Screening of point defects in crystals that contain oxygen: maximum atomic spin moment and maximum gap near the Fermi level

Calculations with HSE06+D3(BJ) in the unnamed plane-wave code provided the maximum atomic spin moment and maximum gap near the Fermi level of 8 point defects in crystals that contain oxygen, which are presented in the following table. Structural relaxation was carried out beforehand with a different method, r2SCAN.

| crystal | crystal structure | defect | max. spin moment of an atom (μB) | max. gap near the Fermi level (eV) |
|---|---|---|---|---|
| MgZn3Cd2O6 | Cm | Cd vacancy (site 1 of 2), cell of 35 atoms | 0.605 | 1.2 |
| Sr2ZnMoO6 | I4/m | Ta-doped, cell of 40 atoms | 0.134 | 3.1 |
| NbAlO4 | Pbcn | Sn-doped, cell of 48 atoms | 0.431 | 3.3 |
| Na2SO4 | Fddd | N-doped, cell of 28 atoms | 0.462 | 3.4 |
| MgGa2O4 | Imma | Zn-doped, cell of 56 atoms | 0.214 | 3.9 |
| LuScSi2O7 | C2 | Lu interstitial, cell of 34 atoms | 0.217 | 4.6 |
| La2O3 | Ia-3 | Ba-doped, cell of 40 atoms | 0.093 | 4.7 |
| Th2SiGeO8 | I-4m2 | In-doped, cell of 48 atoms | 0.062 | 5.7 |

An inverse relation between maximum gap near the Fermi level and maximum atomic spin moment is apparent. Crystals whose maximum gap near the Fermi level is larger generally have a smaller maximum atomic spin moment, though not in every case. N-doped Na2SO4 and Ta-doped Sr2ZnMoO6 go against this tendency. N-doped Na2SO4 has the larger maximum gap near the Fermi level of the two (3.4 eV against 3.1 eV). Yet its maximum atomic spin moment is larger: 0.462 μB against 0.134 μB. The maximum atomic spin moment ranges from 0.062 μB for In-doped Th2SiGeO8 to 0.605 μB for the Cd vacancy in MgZn3Cd2O6.